The maximum atomic spin moment and maximum gap near the Fermi level given here for 6 point defects in crystals that contain hydrogen are results of LDA calculations run in GPAW.

| crystal | crystal structure | defect | max. spin moment of an atom (μB) | max. gap near the Fermi level (eV) |
|---|---|---|---|---|
| H4NF | P6_3mc | 12.5% O | 0.436 | 4.45 |
| CsKHI | P4mm | Te-doped, cell of 32 atoms | 0.140 | 2.83 |
| CsCaH3 | R-3m | Na-doped, −1% biaxial strain in the (111) plane, cell of 35 atoms | 0.029 | 2.66 |
| CdH2O2 | – | 7.14% P, sheet | 0.238 | 1.27 |
| FeH2SO5 | C2/c | O vacancy (3-fold site), cell of 35 atoms | 3.529 | 0.80 |
| Si3H | – | H vacancy, sheet, cell of 31 atoms | 0.209 | 0.33 |

Among these crystals, the maximum gap near the Fermi level is largest for H4NF with 12.5% O (4.45 eV) and smallest for the H vacancy in Si3H (0.33 eV). Sorting by the maximum atomic spin moment gives no clear order in the maximum gap near the Fermi level.